### A table of outward shift of the neighbours, maximum gap near the Fermi level and defect formation energy for point defects in crystals that contain beryllium

The table below gives the outward shift of the neighbours, maximum gap near the Fermi level and defect formation energy for 7 point defects in crystals that contain beryllium. All numbers come from PBE calculations run in the unnamed code.

<table>
<tr><th>crystal</th><th>crystal structure</th><th>defect</th><th>mean outward shift of neighbours (Å)</th><th>max. gap near the Fermi level (eV)</th><th>defect formation energy (eV)</th></tr>
<tr><td>Be3CdHgSe5</td><td>Imm2</td><td>Se vacancy (site 5 of 5), cell of 49 atoms</td><td>0.6</td><td>1.25</td><td>1.3</td></tr>
<tr><td>Zn3Be2Te3Se2</td><td>R3m</td><td>Be vacancy (next to 1 Se and 3 Te), cell of 29 atoms</td><td>0.0</td><td>0.84</td><td>2.2</td></tr>
<tr><td>Ca2Be4As3P</td><td>Cm</td><td>P vacancy, cell of 49 atoms</td><td>0.1</td><td>0.96</td><td>3.8</td></tr>
<tr><td>Be4Se3S</td><td>P-43m</td><td>S vacancy, cell of 63 atoms</td><td>-0.1</td><td>1.90</td><td>5.2</td></tr>
<tr><td>Be2Al3GaO8</td><td>Pm</td><td>O vacancy (site 6 of 8), cell of 41 atoms</td><td>-0.1</td><td>3.32</td><td>6.6</td></tr>
<tr><td>BaBe3O4</td><td>P-62c</td><td>Be vacancy (3-fold site), cell of 63 atoms</td><td>0.2</td><td>4.00</td><td>7.7</td></tr>
<tr><td>BeF2</td><td>P3_121</td><td>Be vacancy, cell of 26 atoms</td><td>-0.1</td><td>6.94</td><td>12.0</td></tr>
</table>

When the defect formation energy is higher, the maximum gap near the Fermi level is usually larger too. The trend does not hold for the Be vacancy in Zn3Be2Te3Se2 and the Se vacancy in Be3CdHgSe5. The Be vacancy in Zn3Be2Te3Se2 has a defect formation energy of 2.2 eV, while the Se vacancy in Be3CdHgSe5 has 1.3 eV. However, the Be vacancy in Zn3Be2Te3Se2 has a maximum gap near the Fermi level of 0.84 eV, which is smaller than the 1.25 eV of the Se vacancy in Be3CdHgSe5. Among these crystals, the maximum gap near the Fermi level is largest for the Be vacancy in BeF2, with 6.94 eV. It is smallest for the Be vacancy in Zn3Be2Te3Se2, with 0.84 eV. The defect energies assume exchange of atoms with the pure elements. The defects themselves are neutral.